## Calculated effective hole mass, effective electron mass and formation energy of crystals of space group R-3m

Here we list 7 crystals of space group R-3m together with their effective hole mass, effective electron mass and formation energy. The values are results of HSE06 calculations that we run in VASP 6.6.1.

| crystal | hole mass (mₑ) | electron mass (mₑ) | formation energy (eV/atom) |
|---|---|---|---|
| Cs2Sn2O3 | 0.272 | 0.33 | -1.4201 |
| CsIBr2 | 1.601 | 0.78 | -1.1228 |
| ScCuS2 | 0.470 | 0.70 | -1.4389 |
| Cs2Ge2O3 | 0.320 | 0.30 | -1.4002 |
| AlAuS2 | 0.583 | 0.31 | -0.8273 |
| MgCN2 | 1.111 | 0.86 | -0.6791 |
| Cs2Pb2O3 | 0.334 | 0.35 | -1.2245 |

As a rule, where the effective electron mass is larger, the effective hole mass is larger too. The tendency does not hold for Cs2Pb2O3 and AlAuS2. With 0.35 mₑ against 0.31 mₑ, Cs2Pb2O3 has the larger effective electron mass, yet its effective hole mass (0.334 mₑ) is smaller than that of AlAuS2 (0.583 mₑ). Along Cs2Ge2O3 0.30 mₑ, Cs2Sn2O3 0.33 mₑ, Cs2Pb2O3 0.35 mₑ, where one element moves down its group, the effective electron mass rises step by step.